Calculated minimum direct gap, mean nearest-neighbour distance, electron affinity and surface energy for films that contain chlorine

We calculated minimum direct gap, mean nearest-neighbour distance, electron affinity and surface energy for 9 films that contain chlorine. The runs used LDA in GPAW 26.7.0. Results are in the table.

```
crystal,crystal structure,film,minimum direct gap (eV),mean nearest-neighbour distance (Å),electron affinity (eV),surface energy (J/m²)
KAuCl4(100),I4/mcm,3.5 Å,1.84,2.41,5.244,0.182
LiCl(110),rock salt,5.4 Å,4.55,2.43,1.957,0.516
Cs2GeCl6(111),Fm-3m,17.1 Å,1.99,2.56,4.694,0.130
Cs2SnCl6(111),Fm-3m,5.8 Å,2.82,2.66,4.156,0.124
Cs2TeCl6(111),Fm-3m,17.4 Å,2.48,2.74,3.714,0.119
CsICl2(11-20),R-3m,15.0 Å,2.18,2.76,3.910,0.143
Ba2PCl(11-20),R-3m,9.1 Å,1.04,3.02,2.191,0.679
RbKCl2(110),P4/mmm,6.3 Å,4.80,3.05,1.433,0.167
CsCl(110),CsCl type,11.2 Å,4.54,3.40,1.127,0.237
```

The trend is negative. Crystals whose electron affinity is larger usually show a smaller minimum direct gap. An exception: Cs2SnCl6(111) has a larger electron affinity than Ba2PCl(11-20) (4.156 eV, 2.191 eV), but a larger minimum direct gap (2.82 eV, 1.04 eV). RbKCl2(110) has the largest minimum direct gap in the table, at 4.80 eV. Ba2PCl(11-20) has the smallest, at 1.04 eV.